# Mean nearest-neighbour distance and surface energy across films that contain titanium

The mean nearest-neighbour distance and surface energy shown below for 15 films that contain titanium were calculated with PET-MAD-S 1.6, with every run done in UPET.

```
crystal         crystal structure    film  mean nearest-neighbour distance (Å)  surface energy (J/m²)
HfTiN(100)                 Pmn2_1   7.9 Å                                 2.06                    2.6
Ti3MoN2(100)                 Imm2   8.3 Å                                 2.03                    2.2
TiTl2F6(11-20)              P-3m1   5.9 Å                                 2.04                    0.3
Ti5NbN6(100)                 C2/m   4.5 Å                                 2.07                    3.1
TiMo3N2(010)                 Imm2   4.2 Å                                 2.11                    1.9
Hf3TiC4(110)               P4/mmm   4.5 Å                                 2.17                    1.9
TiTaNb2C4(110)               P4mm   8.8 Å                                 2.13                    1.6
HfTiSe4(110)             I4_1/amd   9.3 Å                                 2.45                    0.3
TiSi2(010)                   Fddd  10.2 Å                                 2.50                    2.0
Ti3SeS2(010)                   Cm   9.8 Å                                 2.45                    1.5
TiNbN2(11-20)                P3m1   6.4 Å                                 1.94                    1.7
HfTiCN(11-20)                 R3m   4.7 Å                                 2.13                    3.7
Ti4CN(100)                   Cmmm  14.1 Å                                 2.07                    2.7
TiO2(10-11)                P3_221   7.8 Å                                 1.81                    0.3
TiNb4N5(110)               I4/mmm   4.4 Å                                 2.12                    1.1
```

TiO2(10-11) and TiSi2(010) mark the lower and upper limits of the mean nearest-neighbour distance, with 1.81 Å and 2.50 Å respectively. The surface energy and the mean nearest-neighbour distance appear to vary independently here.